# Computed density of states near the Fermi level, volume per atom and formation energy for crystals of space group P3m1 that contain nitrogen

The table lists density of states near the Fermi level, volume per atom and formation energy for 13 crystals of space group P3m1 that contain nitrogen, calculated with PBE in VASP.

```
crystal       DOS within 0.2 eV of the Fermi level (states/eV per atom)  volume per atom (Å³)  formation energy (eV/atom)
Ti2SiCN2                                                           0.21                   9.3                      −0.964
HfTi2MoN4                                                          0.59                  10.2                      −1.253
HfTiRuN3                                                           0.45                  10.4                      −0.965
Ta2W2CN3                                                           0.25                  10.6                      −0.439
ZrTiWN3                                                            0.48                  10.6                      −1.090
HfTiNbN3                                                           0.41                  10.7                      −1.496
HfTa2CN2                                                           0.38                  11.3                      −1.035
AlMoN2                                                             0.77                  11.3                      −0.630
HfTa3C2N2                                                          0.44                  11.7                      −0.673
AlGa2InAs2N2                                                       0.19                  18.4                      −0.004
TiPbAsN                                                            0.46                  20.0                      −0.435
In2PN                                                              0.12                  21.0                       0.102
AlGa2Sb2N                                                          0.25                  23.6                       0.090
```

Formation energy and volume per atom tend to rise together: where formation energy is higher, volume per atom is usually larger. The tendency does not hold for Ti2SiCN2 and HfTiNbN3. Despite a higher formation energy (−0.964 eV/atom against −1.496 eV/atom), Ti2SiCN2 has a smaller volume per atom, 9.3 Å³ against 10.7 Å³.

Likewise, Ta2W2CN3 does not follow the tendency when set against HfTa2CN2. Its formation energy is higher (−0.439 eV/atom compared with −1.035 eV/atom), and still its volume per atom is smaller (10.6 Å³ compared with 11.3 Å³). At the top of the formation energy range is In2PN with 0.102 eV/atom. At the bottom is HfTiNbN3 with −1.496 eV/atom.